### Volume per atom, elastic constant C44 and density of crystals of three elements

The table below lists the volume per atom, elastic constant C44 and density of 14 crystals of three elements, calculated with SevenNet-0 in SevenNet.

```
crystal           structure  volume per atom (Å³)  C44 (GPa)  density (g/cm³)
TiMoN2                 R-3m                   9.6     139.67              7.4
Ti4CrN5                R-3m                   9.6      83.75              5.4
Sc4InN5                R-3m                  11.7      81.18              5.2
YCuO3      cubic perovskite                  10.8      68.69              6.1
Ni3SO6                   R3                   9.3      64.14              5.4
ScInO3                  R3c                  12.6      60.54              5.5
Co3Ni5Ru2             P-6m2                  11.6      46.43              9.6
ScInO3                 P3m1                  12.3      46.26              5.6
LuYO3                  R-3c                  14.1      41.60              7.3
HfZnO3                  R-3                  11.9      24.22              8.2
Ru8SiGe3              P-6m2                  14.1      20.49             10.4
ThNi2H2              P6/mmm                  11.4      19.07             10.2
CsSrH3     cubic perovskite                  23.7      10.30              3.1
CsCdBr3    cubic perovskite                  35.4       8.68              4.5
```

The lowest elastic constant C44 belongs to CsCdBr3, at 8.68 GPa. The highest belongs to TiMoN2, at 139.67 GPa. Crystals with a higher elastic constant C44 mostly have a smaller volume per atom. ScInO3 (R3c) and ThNi2H2 go against this. The elastic constant C44 of ScInO3 (R3c) is higher (60.54 GPa against 19.07 GPa), but its volume per atom is larger than that of ThNi2H2 (12.6 Å³ against 11.4 Å³).